### Values of density of states near the Fermi level and lattice parameter a across crystals of space group Pm-3m that contain nitrogen

The table below holds the density of states near the Fermi level and lattice parameter a of 16 crystals of space group Pm-3m that contain nitrogen, obtained from LDA calculations performed in VASP.

| crystal | DOS within 0.2 eV of the Fermi level (states/eV per atom) | a (Å) |
|---|---|---|
| InBi3N4 | 0.2 | 4.969 |
| Y3MgN | 1.0 | 4.774 |
| Y3CdN | 0.8 | 4.721 |
| Y3ZnN | 0.8 | 4.668 |
| Y3CuN | 1.2 | 4.642 |
| ZrIn3N4 | 0.3 | 4.634 |
| Zr4C3N | 0.2 | 4.619 |
| Zr3InN4 | 0.3 | 4.570 |
| Sc4C3N | 0.6 | 4.557 |
| LaSc3N | 1.2 | 4.543 |
| Sc3InN | 0.4 | 4.374 |
| Sc3AuN | 1.3 | 4.311 |
| ZrV3N4 | 0.8 | 4.206 |
| GaCu3N | 0.4 | 3.875 |
| Mn3GaN | 0.7 | 3.692 |
| Mn3NiN | 1.2 | 3.627 |

- The density of states near the Fermi level varies without a discernible dependence on the lattice parameter a.
- Although Zr3InN4 and LaSc3N share almost the same lattice parameter a (4.570 Å, 4.543 Å), their densities of states near the Fermi level differ clearly, at 0.3 states/eV per atom and 1.2 states/eV per atom.
- A mean lattice parameter a of 4.701 Å is found for the 4 crystals that contain yttrium, against 4.331 Å for all others.